For 9 crystals that contain aluminium, the table gives the Debye temperature and formation energy. These are calculated values, obtained with r2SCAN in the unnamed code.

| crystal | structure | elastic Debye temperature (K) | formation energy (eV/atom) |
|---|---|---|---|
| Al4GaInN6 | Cm | 719 | -1.1702 |
| NaLiAl2O4 | C222_1 | 611 | -2.8673 |
| Hf3Al2WC2 | P3m1 | 445 | -0.6117 |
| ZrHf2AlN | Cmc2_1 | 422 | -1.0699 |
| Ti6AlNi | Pm-3 | 353 | -0.2020 |
| AlInAsP | Pmm2 | 346 | -0.5188 |
| Al6CuW | P4/mmm | 318 | -0.0048 |
| Al3In3SbAs3P2 | P31m | 314 | -0.4462 |
| Al2GaBiAs2 | P3m1 | 293 | -0.2960 |

At 719 K, Al4GaInN6 tops the table in Debye temperature, while Al2GaBiAs2 sits at the bottom with 293 K. There is a general tendency for a higher Debye temperature to go with a lower formation energy. Do not expect it to hold for every pair.

There are exceptions, Ti6AlNi among them. Its Debye temperature (353 K) is higher than that of Al3In3SbAs3P2 (314 K), while its formation energy (-0.2020 eV/atom) is higher than that of Al3In3SbAs3P2 (-0.4462 eV/atom). For the 3 entries that contain arsenic, the Debye temperature averages 318 K. For all other entries the average is 478 K.